## Calculated band gaps of crystals with the cubic perovskite structure

The band gaps given here for 12 crystals with the cubic perovskite structure come from PBE calculations in FLEUR. The formula, not the calculation, gives the mean atomic mass.

```
crystal  mean atomic mass (u)  band gap (eV)
CsHgF3                     78           0.66
RbEuCl3                    69           0.23
TaAgO3                     67           1.72
BaTiO3                     47           1.77
KCdF3                      42           3.08
RbVF3                      39           1.69
CaMoO3                     37           0.00
SrTiO3                     37           1.83
YScO3                      36           2.37
CaVO3                      28           0.00
CaTiO3                     27           1.88
MgTiO3                     24           1.62
```

The band gap does not follow the group in one direction (MgTiO3 1.62 eV, CaTiO3 1.88 eV, SrTiO3 1.83 eV, BaTiO3 1.77 eV). No clear link between mean atomic mass and band gap appears here. Averaged over the 3 crystals that contain calcium, the band gap is 0.63 eV. Over the others it is 1.66 eV.